The data set covers 7 crystals of four elements. For each of them it gives the effective hole mass, minimum direct gap and effective electron mass, calculated with r2SCAN using GPAW 26.7.0. The geometries come from an earlier relaxation with PBE.

| crystal | hole mass (mₑ) | minimum direct gap (eV) | electron mass (mₑ) |
|---|---|---|---|
| Ba3Ti2SnO9 (P4/mmm) | 1.2 | 2.3 | 0.7 |
| TiSnPb2O6 (Fm-3m) | 0.8 | 3.0 | 0.3 |
| CsTlHBr (P4mm) | 0.8 | 2.1 | 0.4 |
| CsTlIBr (P4/mmm) | 0.6 | 3.1 | 0.5 |
| Mg2ZnCdS4 (P4mm) | 0.5 | 1.8 | 0.3 |
| Ba3ZnP2S (P4/mmm) | 0.4 | 1.1 | 0.4 |
| Ga7InAs3P5 (Cm) | 0.2 | 1.3 | 0.1 |

The largest minimum direct gap in the table belongs to CsTlIBr, at 3.1 eV, and the smallest to Ba3ZnP2S, at 1.1 eV. Sorting by minimum direct gap brings out a trend: the effective hole mass is mostly larger where the minimum direct gap is larger, even if not in every case. Not every pair follows this. CsTlIBr has a larger minimum direct gap than Ba3Ti2SnO9, 3.1 eV against 2.3 eV, yet its effective hole mass is smaller: 0.6 mₑ against 1.2 mₑ.